The minimum direct gaps shown for these 8 crystals that contain oxygen come from PBEsol calculations run in GPAW 26.7.0 with local orbitals. The geometries used here had been relaxed with PBE. Mean atomic masses come from the chemical formulas, not from the calculations.

| crystal | mean atomic mass (u) | minimum direct gap (eV) |
|---|---|---|
| Ba2TiSnO6 (Fm-3m) | 53.72 | 2.6 |
| TiO2 (P2_1/c) | 26.62 | 2.3 |
| BaTa2Nb2O11 (R-3m) | 53.81 | 2.2 |
| BaSrTi2O6 (P4/mmm) | 41.67 | 1.9 |
| BaNb2P2O11 (R-3m) | 35.07 | 1.7 |
| MoSnH2O6 (R-3) | 31.27 | 1.7 |
| MoPbH2O6 (R-3) | 40.12 | 1.0 |
| BaNb2Bi2O11 (R-3m) | 57.32 | 0.6 |

The minimum direct gap ranges from 0.6 eV for BaNb2Bi2O11 to 2.6 eV for Ba2TiSnO6. Across these crystals, the mean atomic mass gives no clear guide to the minimum direct gap. A mean minimum direct gap of 2.3 eV holds for the 3 crystals that contain titanium, and one of 1.4 eV for the others.